**Results for crystals of three elements: volume per atom and formation energy**

For 19 crystals of three elements, the volume per atom and formation energy were calculated with r2SCAN+rVV10, using the unnamed code, and the results are collected in the table. Mean atomic masses were worked out from the formulas and do not depend on the method of calculation.

```
crystal,structure,mean atomic mass (u),volume per atom (Å³),formation energy (eV/atom)
Be3CoO4,I-42m,18.75,7.897,-2.445
Mg3ZnO4,Pm-3m,25.29,9.344,-2.668
Ti2CCl2,P-3m1,35.73,15.405,-1.686
SrTiO3,cubic perovskite,36.70,11.836,-3.532
LiCo2Si,Heusler,38.22,9.821,-0.309
GeSnO4,Immm,42.56,10.624,-1.878
ZrNiSi4,R-3m,43.71,15.528,-0.422
Al4Ni3Ru,P4/mmm,48.13,12.072,-0.708
HgSO4,Pmn2_1,49.44,12.569,-1.208
GaInN2,P3m1,53.14,13.347,-0.348
IrRuO4,I4_1md,59.55,10.424,-1.119
Ni3IrSi4,Pm,60.08,12.505,-0.550
ZnSn3O4,P4mm,60.69,17.034,-1.352
NiPdGe,P4/nmm,79.25,13.342,-0.455
SiPbAs2,R3m,96.28,28.978,0.051
TaNiGe,P6_3mc,104.09,14.204,-0.372
Ta2Al3Pt,P6_3/mmc,106.32,15.289,-0.689
W3MoTe8,P-6m2,139.02,25.694,-0.139
Pt4SiGe,P-6m2,146.84,15.104,-0.315
```

In the formation energy column, the top value is found for SiPbAs2 and the bottom value for SrTiO3, 0.051 eV/atom and −3.532 eV/atom respectively. In most pairs of crystals, the one with the higher formation energy also has the higher mean atomic mass. Compare LiCo2Si with ZnSn3O4: although LiCo2Si has the higher formation energy, −0.309 eV/atom as opposed to −1.352 eV/atom, its mean atomic mass (38.22 u) is lower than that of ZnSn3O4 (60.69 u). For the 7 crystals that contain oxygen, the formation energy averages −2.029 eV/atom. The others average −0.495 eV/atom. LiCo2Si and Pt4SiGe sit almost level in formation energy (−0.309 eV/atom and −0.315 eV/atom), while their mean atomic mass values, 38.22 u and 146.84 u, are well apart.